Below are band gaps of 15 crystals that contain carbon. They come from HSE06 calculations run in VASP. Structure relaxation was done separately, with PBE+D3(BJ). The formula of each crystal fixes its mean atomic mass. The calculations play no part in it.

| crystal | band gap (eV) | mean atomic mass (u) |
|---|---|---|
| GePbCO (P3m1) | 0.0 | 77.0 |
| SnC3 (P-6m2) | 0.0 | 38.7 |
| GeSnCO (P3m1) | 0.0 | 54.8 |
| TaSbC2 (P6_3mc) | 0.0 | 81.7 |
| VSbC2 (R3m) | 0.3 | 49.2 |
| BaGeCO (P3m1) | 1.4 | 59.5 |
| GeC (P6_3/mmc) | 1.5 | 42.3 |
| GeC (R-3m) | 1.6 | 42.3 |
| SiC (P6_3/mmc) | 1.6 | 20.0 |
| SrGeCO (P3m1) | 1.9 | 47.1 |
| GeSiC2 (P-6m2) | 2.1 | 31.2 |
| CuH4C5SN3 (P2_1) | 2.5 | 14.4 |
| Ge2CO2 (I-4m2) | 2.8 | 37.9 |
| NaLiH8C6N6O8 (P1) | 6.0 | 10.7 |
| NaH4C3N3O4 (P-1) | 6.1 | 11.3 |

Crystals with a larger band gap mostly have a lower mean atomic mass. One exception involves BaGeCO and SnC3. Of the two, BaGeCO has the larger band gap, 1.4 eV to 0.0 eV. Its mean atomic mass, at 59.5 u, is higher than the 38.7 u of SnC3. For the 3 crystals that contain hydrogen, the mean band gap is 4.9 eV. For the rest it is 1.1 eV.